# Band gaps of crystals that contain gallium

We calculated the band gaps of 11 crystals that contain gallium with PBEsol+D3(BJ), running the calculations in Quantum ESPRESSO. The table gathers the results. The structures used here were relaxed beforehand with PBE+D3(BJ), another method. The mean atomic mass was not calculated in the usual sense. You can get it from the formula alone.

| crystal | structure | mean atomic mass (u) | band gap (eV) |
|---|---|---|---|
| Ga2TeSe | R3m | 87 | 0.277 |
| GaInSe2 | P-3m1 | 86 | 0.328 |
| GaInSe2 | P-6m2 | 86 | 0.381 |
| GaInSe2 | R3m | 86 | 0.262 |
| Ga5Te3S2 | I4/mmm | 80 | 0.000 |
| Ga4TeSe2S | P3m1 | 75 | 0.498 |
| GaInSeS | P3m1 | 74 | 0.486 |
| Ga4TeSeS2 | P3m1 | 69 | 0.313 |
| GaInS2 | P-6m2 | 62 | 0.920 |
| Ga4SeS3 | P3m1 | 57 | 1.278 |
| GaS | R-3m | 51 | 1.301 |

Start by finding the ends of the range. GaS has the largest band gap in the table, 1.301 eV, and Ga5Te3S2 has the smallest band gap, 0.000 eV. In this table, band gap and mean atomic mass tend to pull against each other, with a larger band gap in most cases pairing with a lower mean atomic mass.

Ga2TeSe and Ga5Te3S2 run against this tendency. Ga2TeSe has the larger band gap of the two (0.277 eV and 0.000 eV), while its mean atomic mass is higher (87 u and 80 u). If we take only the crystals that contain tellurium, there are 4 of them, and their mean band gap is 0.272 eV. The remaining ones come to 0.708 eV.